For 7 crystals of space group P4/mmm that contain hydrogen, the longitudinal speed of sound, elastic constant C33 and lattice parameter a were calculated with PET-OMAD-S in UPET 0.3.1. The results are given below.

```
crystal  longitudinal speed of sound (km/s)  C33 (GPa)  a (Å)
Ca2AsH                                5.440      99.61   4.71
CsRbH2                                2.726      28.59   4.32
Mg2AsH                                5.670     146.87   4.21
RbKH2                                 3.551      30.56   4.09
Zn2AsH                                4.460     179.91   3.95
RbLiH2                                3.987      41.15   3.77
LiZnH2                                4.859      68.47   3.58
```

Of the crystals in the table, Ca2AsH has the largest lattice parameter a, at 4.71 Å, and LiZnH2 has the smallest lattice parameter a, at 3.58 Å. In this set, the lattice parameter a does not follow the longitudinal speed of sound in any clear way. The 3 crystals that contain arsenic have a mean lattice parameter a of 4.29 Å, against 3.94 Å for the others.